Calculations with optB86b-vdW in VASP gave ionisation energy, minimum direct gap and electron affinity for 11 films that contain gallium, as tabulated below. Crystal structures were relaxed beforehand with PBEsol.

\begin{tabular}{lrrrrr}
\hline
crystal & crystal structure & film & ionisation energy (eV) & minimum direct gap (eV) & electron affinity (eV) \\
\hline
AlGa2N3(11-20) & P3m1 & 9.5 Å & 5.904 & 1.90 & 4.042 \\
GaN(10-10) & wurtzite & 5.5 Å & 5.908 & 1.91 & 4.059 \\
VGaC2(11-20) & R3m & 9.8 Å & 4.654 & 0.69 & 4.095 \\
GaInSb2(11-20) & R3m & 8.9 Å & 4.689 & 0.82 & 4.101 \\
Ga2Se3(010) & Cc & 17.5 Å & 5.474 & 1.24 & 4.231 \\
LiGaTe2(11-20) & R3m & 8.7 Å & 5.385 & 1.03 & 4.354 \\
Ga2AsN(11-20) & P3m1 & 7.1 Å & 5.085 & 0.61 & 4.497 \\
Ga3InN4(010) & Cm & 8.2 Å & 5.784 & 1.12 & 4.664 \\
GaInAsN(11-20) & P3m1 & 5.6 Å & 5.243 & 0.76 & 4.811 \\
Ga2O3(100) & C2/m & 17.9 Å & 7.209 & 2.31 & 4.910 \\
GaAgBrN(11-20) & R3m & 10.0 Å & 6.351 & 0.71 & 5.645 \\
\hline
\end{tabular}

Of all entries, Ga2O3(100) shows the largest minimum direct gap and Ga2AsN(11-20) the smallest: 2.31 eV against 0.61 eV. The table shows a tendency for ionisation energy to be higher where minimum direct gap is larger. Ga2Se3(010) and GaAgBrN(11-20) do not fit this pattern. Minimum direct gap is larger for Ga2Se3(010) (1.24 eV against 0.71 eV), while its ionisation energy is lower (5.474 eV against 6.351 eV).